## The density and mean nearest-neighbour distance of crystals of space group P-62m

For 8 crystals of space group P-62m we tabulate the density and mean nearest-neighbour distance. These are computed results, obtained with r2SCAN using VASP. The column of mean atomic masses needs no calculation, since it comes straight from the formula.

```
crystal    mean atomic mass (u)  density (g/cm³)  mean nearest-neighbour distance (Å)
Pd6Si2Ge                     85            9.754                                2.474
NiPdGe                       79            9.730                                2.482
YAlPt                       104            8.764                                2.763
ZrMoSi                       72            7.085                                2.640
Zr6FeS2                      74            6.734                                2.694
CaAgGe                       74            5.691                                2.852
V3Cu2TeS6                    50            4.979                                2.329
Mg4PBr5                      53            3.112                                2.562
```

There is a tendency, rather than a strict rule, for a higher density to accompany a higher mean atomic mass. The trend does not hold for ZrMoSi and CaAgGe. Although the density of ZrMoSi is higher (7.085 g/cm³ against 5.691 g/cm³), its mean atomic mass of 72 u is lower than the 74 u of CaAgGe. CaAgGe has heavier atoms than ZrMoSi and is nonetheless the less dense of the two. This is explained fully by the volume per atom, 21.453 Å³ for CaAgGe compared with 16.817 Å³ for ZrMoSi, since density is mean atomic mass divided by that volume. For the density, the extremes are Pd6Si2Ge (9.754 g/cm³) and Mg4PBr5 (3.112 g/cm³), the former being the highest and the latter the lowest. The mean density is 8.392 g/cm³ among the 3 crystals that contain germanium and 6.135 g/cm³ among those that do not.